Table of mean nearest-neighbour distance, density of states near the Fermi level, band gap and density for crystals that contain nitrogen

Below are 14 crystals that contain nitrogen with their mean nearest-neighbour distance, density of states near the Fermi level, band gap and density, all computed with LDA using CP2K 2026.2.

```
crystal    structure  mean nearest-neighbour distance (Å)  DOS within 0.2 eV of the Fermi level (states/eV per atom)  band gap (eV)  density (g/cm³)
GaB2AsN4          Pm                                1.671                                                      0.031          0.000             5.35
B3SbAs2N2       P3m1                                1.758                                                      0.156          0.000             5.53
InB3As2N2       P3m1                                1.772                                                      0.060          0.000             5.64
NiBBiN        P4/nmm                                1.871                                                      0.278          0.000             9.58
AlGa3SbN3       P3m1                                2.014                                                      0.153          0.000             5.65
CaGaN         P4/nmm                                2.016                                                      0.142          0.000             4.53
Ga3Sb2N5         R3m                                2.020                                                      0.214          0.000             6.48
Ga3InAsN3         Cm                                2.041                                                      0.075          0.000             6.25
ZrTiN2          R-3m                                2.152                                                      0.371          0.000             6.72
YSc2N3        I4/mmm                                2.195                                                      0.031          0.000             5.09
Zr6CN3            R3                                2.237                                                      0.591          0.000             7.12
In2SbN         P-4m2                                2.362                                                      0.402          0.000             6.54
In2PN           R-3m                                2.469                                                      0.283          0.000             7.07
LaN2        fluorite                                2.489                                                      1.333          0.000             5.84
```

The density is highest for NiBBiN (9.58 g/cm³) and lowest for CaGaN (4.53 g/cm³). In this table, a higher density of states near the Fermi level usually comes with a higher density. The tendency fails for LaN2 compared with NiBBiN. Its density of states near the Fermi level is higher (1.333 states/eV per atom against 0.278 states/eV per atom), but its density is lower (5.84 g/cm³ against 9.58 g/cm³). A further exception is B3SbAs2N2 compared with Ga3InAsN3. The density of states near the Fermi level of B3SbAs2N2 (0.156 states/eV per atom) is higher than that of Ga3InAsN3 (0.075 states/eV per atom), but its density (5.53 g/cm³) is lower than that of Ga3InAsN3 (6.25 g/cm³). With almost equal densities of states near the Fermi level, 0.278 states/eV per atom for NiBBiN and 0.283 states/eV per atom for In2PN, the two crystals still differ clearly in density: 9.58 g/cm³ against 7.07 g/cm³.